**Crystals of two elements: mean nearest-neighbour distance and minimum direct gap**

For 6 crystals of two elements, mean nearest-neighbour distance and minimum direct gap were computed at the r2SCAN+rVV10 level with VASP 6.6.1, as listed below.

```
crystal,structure,mean nearest-neighbour distance (Å),minimum direct gap (eV)
Sb2Se3,P-3m1,2.83,0.3
GaTe,P-6m2,2.55,1.0
InS,P-6m2,2.52,1.2
ScN,P6_3/mmc,2.15,1.5
FeS2,Pnnm,2.21,1.7
SnS2,I-42d,2.41,2.2
```

- Where the minimum direct gap is larger, the mean nearest-neighbour distance is usually smaller.
- Compare SnS2 with ScN: minimum direct gap 2.2 eV and 1.5 eV, mean nearest-neighbour distance 2.41 Å and 2.15 Å. Here the larger minimum direct gap comes with the larger mean nearest-neighbour distance.
- SnS2 has the largest minimum direct gap in the table, 2.2 eV, and Sb2Se3 the smallest, 0.3 eV.